In this table you will find 12 crystals of three elements. I computed their density and volume per atom with SevenNet-0, running SevenNet. I have included the mean atomic mass, but it was not calculated in the same sense as the other columns. It comes from the formula alone.

```
crystal	mean atomic mass (u)	density (g/cm³)	volume per atom (Å³)
Sr2SO (R-3m)	55.8	4.090	22.66
La2WO6 (P2_12_12_1)	62.0	6.719	15.31
TiGeO4 (P6_3)	30.7	2.331	21.91
SiSn3O8 (P3)	42.7	3.169	22.36
NbSiO4 (Cmmm)	30.8	5.168	9.91
CdCo3N (Pm-3m)	60.6	8.829	11.41
Mg3Cu3P4 (P-43m)	38.7	3.650	17.63
Li2PdO2 (Immm)	30.5	4.684	10.80
ZrHfO4 (P2_1)	55.6	7.751	11.92
NbCrO4 (Imm2)	34.8	3.100	18.65
TaVW2 (Pmmm)	149.9	15.542	16.01
MgZn3S4 (R3m)	43.6	3.460	20.92
```

If we sort the table by volume per atom, NbSiO4 comes at one end with 9.91 Å³ and Sr2SO at the other with 22.66 Å³. Where the volume per atom is larger, the density is mostly lower. Not every pair fits. For Sr2SO and NbCrO4 the volume per atom is 22.66 Å³ and 18.65 Å³, the density 4.090 g/cm³ and 3.100 g/cm³, so Sr2SO has the higher density in spite of its larger volume per atom. Density is mass over volume per atom, so Sr2SO can be denser than NbCrO4 with more room per atom only because its atoms are heavier, at 55.8 u against 34.8 u. Another exception I want to point out is TaVW2 against NbSiO4: TaVW2 has the larger volume per atom (16.01 Å³ versus 9.91 Å³), but its density of 15.542 g/cm³ is higher than the 5.168 g/cm³ of NbSiO4. The larger volume per atom of TaVW2 would suggest a lower density, but its atoms are heavier on average (149.9 u against 30.8 u for NbSiO4). That is what makes TaVW2 the denser of the two.